## Computed density and volume per atom of selected crystals of space group F-43m

This table gives the density and volume per atom of 9 crystals of space group F-43m, as obtained from PBE calculations carried out in VASP 6.6.1. The mean atomic mass is given for reference. It depends only on the formula and was not computed.

| crystal | density (g/cm³) | mean atomic mass (u) | volume per atom (Å³) |
|---|---|---|---|
| Ca4AlTl | 3.04 | 65 | 35.6 |
| WB5 | 8.63 | 40 | 7.6 |
| SnC4 | 4.73 | 33 | 11.7 |
| ZrWSe3 | 6.91 | 102 | 24.6 |
| GaCo4 | 6.96 | 61 | 14.6 |
| In4Ru | 7.13 | 112 | 26.1 |
| InRu2 | 9.43 | 106 | 18.6 |
| Ta2Be | 10.65 | 124 | 19.3 |
| BiO5 | 7.58 | 48 | 10.6 |

Looking down the table, one sees that the mean atomic mass mostly follows the volume per atom: crystals with a larger volume per atom usually have a higher mean atomic mass. A comparison of Ca4AlTl with Ta2Be runs against this tendency: Ca4AlTl has a larger volume per atom (35.6 Å³ against 19.3 Å³), and yet its mean atomic mass, 65 u, is lower than the 124 u of Ta2Be. At the two ends of the range in volume per atom are Ca4AlTl, with 35.6 Å³, and WB5, with 7.6 Å³.